### Point defects in crystals that contain palladium: defect formation energy and maximum shift of a host atom

For 7 point defects in crystals that contain palladium, the defect formation energy and maximum shift of a host atom given below were calculated with PET-OMAD-S, using UPET.

```
crystal	crystal structure	defect	defect formation energy (eV)	max. shift of a host atom (Å)
PdBi	NiAs type	Pd interstitial, cell of 33 atoms	0.099	0.18
NbPd3	I4/mmm	Nb-on-Pd antisite (site 2 of 2), cell of 36 atoms	0.608	0.10
Pd2Si	P-62m	Si-on-Pd antisite (4-fold site), cell of 27 atoms	4.628	0.21
Pd4S	P-42_1c	Pd-on-S antisite, cell of 40 atoms	1.758	0.20
SrPd2Ge2	I4/mmm	Ge vacancy, cell of 24 atoms	1.954	0.34
PdSe2	Pa-3	Se interstitial, cell of 25 atoms	3.197	1.32
LiPd7	Fm-3m	Pd vacancy (next to 2 Li and 10 Pd), cell of 31 atoms	1.472	0.06
```

Crystals with a higher defect formation energy generally have a larger maximum shift of a host atom as well. Although the Pd vacancy in LiPd7 has a higher defect formation energy than the Pd interstitial in PdBi (1.472 eV and 0.099 eV), its maximum shift of a host atom of 0.06 Å is smaller than the 0.18 Å of the Pd interstitial in PdBi.

The pure elements serve as the reference for exchanged atoms in the defect energies, all defects being neutral.